For each of 13 crystals that contain aluminium, we calculated the mean nearest-neighbour distance, maximum zone-centre phonon frequency without LO shift, minimum optical phonon frequency and density with SevenNet-0, using SevenNet.

```
crystal,structure,mean nearest-neighbour distance (Å),"max. phonon at Γ, no LO shift (cm⁻¹)",min. optical phonon at Γ (cm⁻¹),density (g/cm³)
Zr10Al3As3,P-62m,2.7909,297.7,53.12,6.167
Al2In3As5,Cm,2.5562,306.0,51.37,4.752
V4AlSe8,F-43m,2.4322,314.6,67.85,5.270
LaAl3Au,I4mm,2.6909,317.1,61.80,6.569
Al5CoCuIrRu2,Pm,2.5280,363.7,83.71,8.241
AlGaS3,C2/m,2.3205,366.8,32.30,3.320
Al2CuPtRu2,P4/mmm,2.5905,369.8,73.23,10.307
Al4As3P,Cm,2.4283,383.7,90.53,3.313
Al2NiCu,P3m1,2.4941,385.1,98.78,5.405
K2Al2TeSO2,Pmm2,2.2193,591.5,17.62,2.945
YAlIn2N4,P3m1,2.0964,636.2,56.58,5.411
AlGaCu2O4,P-3m1,1.8991,751.1,51.20,5.536
LaScAl2O6,P-3m1,1.9471,829.1,107.20,4.600
```

- On the whole, the higher the maximum zone-centre phonon frequency without LO shift, the smaller the mean nearest-neighbour distance.
- The trend has exceptions. Al2CuPtRu2 has a higher maximum zone-centre phonon frequency without LO shift than V4AlSe8 (369.8 cm⁻¹ against 314.6 cm⁻¹), yet its mean nearest-neighbour distance, 2.5905 Å, is larger than that of V4AlSe8, 2.4322 Å.
- The mean nearest-neighbour distance ranges from 1.8991 Å for AlGaCu2O4 to 2.7909 Å for Zr10Al3As3.